**Point defects in crystals that contain tantalum: change in volume per atom and distance to the site's neighbours**

For 12 point defects in crystals that contain tantalum we calculated the change in volume per atom and distance to the site's neighbours with PET-MAD-S 1.6, using UPET, and collected the results in the table below.

```json
[
  {"crystal": "Ta4Zn5", "crystal structure": "I4/mmm", "defect": "10% Ag", "change in volume (%)": 1.257, "mean distance to neighbours (Å)": 2.8788},
  {"crystal": "TaWN2", "crystal structure": "Pmm2", "defect": "12.5% O", "change in volume (%)": 0.174, "mean distance to neighbours (Å)": 2.2396},
  {"crystal": "TaAs2", "crystal structure": "C2/m", "defect": "12.5% P", "change in volume (%)": -1.660, "mean distance to neighbours (Å)": 2.6744},
  {"crystal": "Ta4WC5", "crystal structure": "R-3m", "defect": "B-doped, cell of 40 atoms", "change in volume (%)": 0.312, "mean distance to neighbours (Å)": 2.2184},
  {"crystal": "TiTaSi4", "crystal structure": "P2/c", "defect": "16.7% Zr", "change in volume (%)": 1.591, "mean distance to neighbours (Å)": 2.7413},
  {"crystal": "Ta6SnPb", "crystal structure": "Pm-3", "defect": "Ge-doped, cell of 32 atoms", "change in volume (%)": -1.405, "mean distance to neighbours (Å)": 2.8717},
  {"crystal": "TaNbVC3", "crystal structure": "P3m1", "defect": "Hf-doped, cell of 24 atoms", "change in volume (%)": 2.687, "mean distance to neighbours (Å)": 2.2332},
  {"crystal": "Ta3SiC4", "crystal structure": "P-43m", "defect": "8.33% Ga", "change in volume (%)": -0.515, "mean distance to neighbours (Å)": 2.0778},
  {"crystal": "TaWSi4", "crystal structure": "C2/m", "defect": "16.7% Nb", "change in volume (%)": 0.675, "mean distance to neighbours (Å)": 2.6578},
  {"crystal": "TaB2", "crystal structure": "P6/mmm", "defect": "25% P, +0.75% biaxial strain in the (0001) plane", "change in volume (%)": 23.674, "mean distance to neighbours (Å)": 1.9547},
  {"crystal": "TiTaNb2N4", "crystal structure": "P3m1", "defect": "25% C, +1.5% biaxial strain in the (0001) plane", "change in volume (%)": -0.106, "mean distance to neighbours (Å)": 2.1545},
  {"crystal": "TaSiC2", "crystal structure": "P6_3mc", "defect": "4.17% N", "change in volume (%)": -0.472, "mean distance to neighbours (Å)": 1.9666}
]
```

Sorting by distance to the site's neighbours does not put the crystals in any recognisable order of change in volume per atom. The largest distance to the site's neighbours here is that of Ta4Zn5 with 10% Ag, 2.8788 Å, and the smallest is that of TaB2 with 25% P, 1.9547 Å. TaB2 with 25% P (1.9547 Å) and TaSiC2 with 4.17% N (1.9666 Å) are close in distance to the site's neighbours, but their changes in volume per atom differ clearly, at 23.674 % and -0.472 %.